**Crystals that contain molybdenum: elastic constant C12, mean nearest-neighbour distance and Poisson's ratio**

The table below holds calculated values of elastic constant C12, mean nearest-neighbour distance and Poisson's ratio for 10 crystals that contain molybdenum. All of them come from PBEsol runs in the unnamed code.

```
crystal             C12 (GPa)  mean nearest-neighbour distance (Å)  Poisson's ratio
WMo3N4 (P6_3mc)         232.0                                2.135            0.247
Nb5MoN6 (P-6m2)         225.4                                2.180            0.264
NbRuMo2 (P4/mmm)        195.9                                2.711            0.340
WMoC (R3m)              187.9                                2.108            0.306
HfWMoC3 (P3m1)          175.0                                2.189            0.283
Ti3Ni2Mo (P4/mmm)       163.6                                2.602            0.369
Ti3Mo3C2O4 (P-3m1)      146.2                                2.161            0.278
Ru2WMo (P4/mmm)         140.3                                2.722            0.318
ZrTiIrMo (F-43m)        132.1                                2.755            0.316
Zr3Mo2 (R-3m)           118.5                                2.738            0.338
```

In most pairs of crystals, the one with the larger mean nearest-neighbour distance has the lower elastic constant C12. Compare NbRuMo2 with Ti3Mo3C2O4: NbRuMo2 has the larger mean nearest-neighbour distance (2.711 Å versus 2.161 Å) but the higher elastic constant C12 (195.9 GPa versus 146.2 GPa). The mean elastic constant C12 is 147.3 GPa for the 3 crystals that contain titanium and 182.1 GPa for all others.